Here are calculated values for 10 films that contain fluorine, covering band gap and ionisation energy, obtained with LDA using GPAW. Before these calculations, all structures had been relaxed with r2SCAN.

| crystal | crystal structure | film | band gap (eV) | ionisation energy (eV) |
|---|---|---|---|---|
| Ca2SF2(10-11) | P-3m1 | 9.0 Å | 1.09 | 2.6 |
| BaCdAsF(100) | P4/nmm | 8.8 Å | 0.81 | 3.7 |
| Cs2PtH3F3(110) | Fmm2 | 12.4 Å | 2.26 | 5.6 |
| RbNaF2(110) | P4/mmm | 13.2 Å | 4.52 | 5.9 |
| PbF2(001) | Pnma | 3.8 Å | 4.32 | 6.6 |
| K2SiF6(110) | Fm-3m | 11.4 Å | 6.64 | 8.4 |
| CaF2(111) | fluorite | 18.8 Å | 6.74 | 8.4 |
| RbAsF6(11-20) | R-3 | 3.8 Å | 5.58 | 9.0 |
| BeF2(0001) | P3_121 | 5.3 Å | 7.01 | 9.1 |
| GaInF6(11-20) | R-3 | 12.9 Å | 3.10 | 10.0 |

Crystals with a larger band gap tend to have a higher ionisation energy as well, though the trend is not strict. One pair that goes against the trend is K2SiF6(110) and GaInF6(11-20). The band gap is 6.64 eV for K2SiF6(110) and 3.10 eV for GaInF6(11-20), while the ionisation energy is 8.4 eV and 10.0 eV, so the ionisation energy of K2SiF6(110) is lower despite its larger band gap. Of all the entries, GaInF6(11-20) shows the highest ionisation energy (10.0 eV) and Ca2SF2(10-11) the lowest (2.6 eV).